Calculated lattice parameter b and band gap for 10 crystals of space group Pm that contain germanium (LDA, Quantum ESPRESSO). Calculated with LDA, band gaps usually come out smaller than in measurement.

| crystal | b (Å) | band gap (eV) |
|---|---|---|
| NiPtSiGe | 3.4598 | 0.000 |
| GeSn5N8 | 3.3475 | 0.425 |
| NiRuSiGe | 3.0463 | 0.000 |
| HfSi4GeN8 | 2.9944 | 2.870 |
| Si2Ge3SnN8 | 3.0556 | 2.432 |
| ZrTiSiGe | 3.7081 | 0.000 |
| NiPdSiGe | 3.3932 | 0.000 |
| Si2GeN4 | 2.9474 | 3.813 |
| Ge2SiN4 | 3.0048 | 3.150 |
| Si5GeN8 | 2.9199 | 4.065 |

The largest lattice parameter b in the table is that of ZrTiSiGe (3.7081 Å), the smallest that of Si5GeN8 (2.9199 Å). Most crystals with a larger band gap have a smaller lattice parameter b, but the trend is not strict. Against the trend, GeSn5N8 has a lattice parameter b of 3.3475 Å, larger than the 3.0463 Å of NiRuSiGe, even though its band gap of 0.425 eV is larger than the 0.000 eV of NiRuSiGe.